Computed lattice parameter c, longitudinal speed of sound and entropy at 298 K for crystals with the wurtzite structure

The following table contains calculated lattice parameter c, longitudinal speed of sound and entropy at 298 K for 8 crystals with the wurtzite structure. The calculations were done with PET-OMAD-S in UPET.

| crystal | c (Å) | longitudinal speed of sound (km/s) | entropy at 298 K (J/(K·mol of atoms)) |
|---|---|---|---|
| MgO | 5.041 | 7.78 | 15.35 |
| ZnO | 5.218 | 5.82 | 22.93 |
| ZnS | 6.209 | 5.39 | 29.36 |
| CdS | 6.716 | 4.12 | 36.53 |
| InAs | 7.067 | 3.90 | 39.82 |
| GaSb | 7.098 | 3.85 | 39.55 |
| ZnTe | 7.061 | 3.72 | 41.15 |
| CuBr | 6.498 | 3.49 | 45.53 |

As a rule, though with some exceptions, I find a lower entropy at 298 K for crystals whose longitudinal speed of sound is higher. The tendency does not hold for InAs and GaSb. The longitudinal speed of sound of InAs is higher (3.90 km/s, against 3.85 km/s for GaSb). Its entropy at 298 K is higher (39.82 J/(K·mol of atoms), against 39.55 J/(K·mol of atoms)). I obtain the highest entropy at 298 K for CuBr, with 45.53 J/(K·mol of atoms), and the lowest for MgO, with 15.35 J/(K·mol of atoms).